# Crystals of space group P-31m: minimum direct gap and lattice parameter c

We calculated the minimum direct gap and lattice parameter c of 6 crystals of space group P-31m with r2SCAN+rVV10, using VASP. The values are collected below.

```
crystal   minimum direct gap (eV)  c (Å)
InGeTe3                      0.96  7.224
AlGeTe3                      1.47  7.176
GaGeTe3                      0.41  7.142
GeSn2Se6                     1.01  6.237
ZrHf2Se6                     1.57  6.204
PbAs2O6                      3.28  5.485
```

Of all entries, PbAs2O6 reaches the largest minimum direct gap with 3.28 eV, while GaGeTe3 stays at 0.41 eV, the smallest value listed. Sorting by minimum direct gap roughly reverses the order by lattice parameter c: a larger minimum direct gap mostly goes with a smaller lattice parameter c.

The tendency does not hold for InGeTe3 and GaGeTe3. With a minimum direct gap of 0.96 eV against 0.41 eV, InGeTe3 still has a lattice parameter c of 7.224 Å, which is larger than the 7.142 Å of GaGeTe3. Crystals that contain tellurium (3 of them) average 0.95 eV in minimum direct gap, compared with 1.95 eV for the remaining entries. The series AlGeTe3 1.47 eV, GaGeTe3 0.41 eV, InGeTe3 0.96 eV shows no steady trend in the minimum direct gap down the group.